Below are the volume per atom, longitudinal speed of sound, Poisson's ratio and Debye temperature for 8 crystals of space group Pm-3m. All values were calculated with PBEsol using VASP.

```
crystal   volume per atom (Å³)  longitudinal speed of sound (km/s)  Poisson's ratio  elastic Debye temperature (K)
Zr4CN3                    12.0                                 8.2             0.23                          698.0
Fe3SnC                    10.9                                 7.2             0.25                          613.7
NaLi3F4                    9.4                                 6.9             0.22                          642.9
Sc3MnS4                   16.9                                 6.7             0.27                          483.9
ScPb3S4                   23.8                                 3.9             0.32                          231.9
Sn4TeSe3                  27.5                                 3.8             0.28                          234.6
RbK3Cl4                   31.8                                 3.7             0.28                          214.5
GePb3Se4                  26.8                                 3.6             0.27                          226.0
```

For the Debye temperature, the extremes are Zr4CN3 at 698.0 K and RbK3Cl4 at 214.5 K. A higher longitudinal speed of sound mostly goes with a higher Debye temperature in this table. Compare Fe3SnC with NaLi3F4. The longitudinal speed of sound of Fe3SnC is higher (7.2 km/s against 6.9 km/s), while its Debye temperature is lower (613.7 K against 642.9 K).